Here you'll find 17 films with (010) faces. For each, the density of states near the Fermi level and work function were calculated with AM05 in SIESTA. For the structures, we relied on a prior relaxation with PBE.

```
crystal	crystal structure	film	DOS within 0.2 eV of the Fermi level (states/eV per atom)	work function (eV)
Nb3AsP2(010)	Imm2	15.2 Å	0.5	4.273
Ta2ReW2Mo(010)	–	14 Å, Re at the surface	0.6	4.462
HfCo2WSi2(010)	Pmc2_1	21.2 Å	0.6	3.451
NbMo(010)	Cmmm	9.2 Å	0.9	4.109
CoNiSiGe(010)	Pmc2_1	17.7 Å	0.4	3.971
WMoSi4(010)	Cmmm	7.9 Å	0.5	4.313
Ta2RuW2Mo(010)	–	14 Å, Ru at the surface	0.6	4.253
CrFeTe2(010)	Imm2	17.1 Å	0.8	4.430
TiSi(010)	Cmmm	8.4 Å	0.9	3.282
TiVSi4(010)	Amm2	3.5 Å	1.2	4.339
AlNiCu(010)	Cm	4.1 Å	0.8	4.002
Hf2TaNbC4(010)	C2/m	4.8 Å	0.6	3.541
Ti2AlSi(010)	–	7 Å, Al at the surface	0.9	3.930
TaWMo(010)	–	14 Å, Mo at the surface	0.6	4.351
TiTaSi4(010)	Amm2	5.3 Å	0.6	4.362
TiSi2(010)	Fddd	6.2 Å	0.6	4.514
NiPdSi2(010)	Pmc2_1	11.9 Å	0.5	4.205
```

Sorting by density of states near the Fermi level doesn't bring the work function into any clear order here. TiSi2(010) comes out on top for work function with 4.514 eV, while TiSi(010) sits at the bottom with 3.282 eV.